Here we collect calculated values of the work function, density of states near the Fermi level and net spin moment per atom for 13 films that contain cobalt. Every value comes from PBEsol calculations run in VASP 6.6.1.

<table>
<tr><th>crystal</th><th>crystal structure</th><th>film</th><th>work function (eV)</th><th>DOS within 0.2 eV of the Fermi level (states/eV per atom)</th><th>net moment per atom (μB)</th></tr>
<tr><td>AlCo(11-20)</td><td>WC type</td><td>4.1 Å</td><td>4.210</td><td>1.3</td><td>0.39</td></tr>
<tr><td>CoCu2Ag(11-20)</td><td>P-6m2</td><td>7.8 Å</td><td>4.406</td><td>0.7</td><td>0.42</td></tr>
<tr><td>Co2NiMo2(110)</td><td>I4/mmm</td><td>7.4 Å</td><td>4.495</td><td>1.4</td><td>0.53</td></tr>
<tr><td>AlFe2Co(110)</td><td>–</td><td>8 Å, Al at the surface</td><td>4.532</td><td>1.0</td><td>1.52</td></tr>
<tr><td>CoNiPd(11-20)</td><td>P3m1</td><td>6.5 Å</td><td>4.634</td><td>1.2</td><td>0.98</td></tr>
<tr><td>Al2Fe3Co5(110)</td><td>–</td><td>10 Å, Al at the surface</td><td>4.779</td><td>0.6</td><td>1.43</td></tr>
<tr><td>Mn2Fe5Co3(110)</td><td>–</td><td>10 Å, Mn at the surface</td><td>4.849</td><td>0.9</td><td>2.43</td></tr>
<tr><td>CoNiCu(110)</td><td>I4mm</td><td>3.5 Å</td><td>4.884</td><td>1.1</td><td>0.79</td></tr>
<tr><td>Fe5CoNi2(010)</td><td>Cmm2</td><td>7.7 Å</td><td>4.912</td><td>1.0</td><td>2.00</td></tr>
<tr><td>Fe2CoRh(110)</td><td>Heusler</td><td>8.2 Å</td><td>4.934</td><td>0.8</td><td>2.16</td></tr>
<tr><td>FeCoB2(100)</td><td>I-4m2</td><td>7.3 Å</td><td>5.053</td><td>0.7</td><td>0.37</td></tr>
<tr><td>BeCo(110)</td><td>CsCl type</td><td>7.3 Å</td><td>5.074</td><td>1.0</td><td>0.28</td></tr>
<tr><td>Co4Pd2Pt(100)</td><td>–</td><td>10 Å, Pt at the surface</td><td>5.276</td><td>1.1</td><td>1.20</td></tr>
</table>

The net spin moment per atom ranges from 0.28 μB for BeCo(110) up to 2.43 μB for Mn2Fe5Co3(110). Knowing the net spin moment per atom of a crystal here tells us little about its density of states near the Fermi level.